We calculated the work function and density of states near the Fermi level of 7 films with (001) faces with WC. The calculations were run in GPAW, and the results are collected in the table below. All structures were first relaxed with r2SCAN. Only then were the listed properties calculated, with a different method.

```
crystal,crystal structure,film,work function (eV),DOS within 0.2 eV of the Fermi level (states/eV per atom)
TaAg(001),P4/nmm,6.0 Å,4.767,2.106
GeC(001),rock salt,15.2 Å,4.554,0.399
AuSnSb(001),P2_13,10.0 Å,4.372,0.350
RhGe(001),Pnma,12.9 Å,4.551,0.473
VC(001),rock salt,22.6 Å,4.328,0.568
ZrSi(001),Pnma,7.9 Å,3.927,0.904
Mo(001),bcc,6.3 Å,3.943,1.409
```

Of the crystals listed, TaAg(001) has the largest work function, at 4.767 eV, and ZrSi(001) has the smallest work function, at 3.927 eV. Sorting the table by the work function leaves the density of states near the Fermi level without any clear pattern.